# Table of distance to the site's neighbours and change in volume per atom for point defects in crystals that contain zirconium

This table holds calculated distance to the site's neighbours and change in volume per atom for 14 point defects in crystals that contain zirconium. The method is PET-MAD-S 1.6, and the program is UPET.

\begin{tabular}{lrrrr}
\hline
crystal & crystal structure & defect & mean distance to neighbours (Å) & change in volume (\%) \\
\hline
Zr4HfC2N3 & R3m & B-doped, cell of 30 atoms & 2.36 & 0.9 \\
Zr2Ti3N5 & R-3m & Bi-doped, cell of 40 atoms & 2.38 & 1.9 \\
ZrAl3 & I4/mmm & 16.7\% Ga & 2.93 & -0.6 \\
ZrHf & WC type & Sc-doped, cell of 36 atoms & 3.20 & 0.2 \\
LiZrSiP & P4/nmm & Zn-doped, cell of 32 atoms & 2.51 & -0.1 \\
Zr2AlN & P6\_3/mmc & 25\% O & 2.29 & -0.3 \\
Ba2ZrTaO6 & P4/mmm & Na-doped, cell of 30 atoms & 2.95 & -1.3 \\
ZrSi5C6 & R3 & 4.17\% N & 2.02 & -0.1 \\
ZrHf2C2 & R-3m & Sc-doped, cell of 35 atoms & 2.40 & 0.0 \\
Zr2Fe & I4/mcm & Cu-doped, cell of 24 atoms & 2.78 & 0.4 \\
ZrHf3C4 & Pmmm & V-doped, cell of 32 atoms & 2.23 & -2.1 \\
Zr2SnC & P6\_3/mmc & N-doped, cell of 32 atoms & 2.31 & -0.6 \\
ZrV2 & I4\_1/amd & 12.5\% Hf, −1.2\% biaxial strain in the (001) plane & 3.05 & -0.1 \\
ZrTa4C5 & R-3m & 20\% B & 2.28 & 1.6 \\
\hline
\end{tabular}

Between the change in volume per atom and the distance to the site's neighbours there is no clear pattern here. Mean change in volume per atom: 0.8 % for the 3 crystals that contain nitrogen, -0.2 % for all others.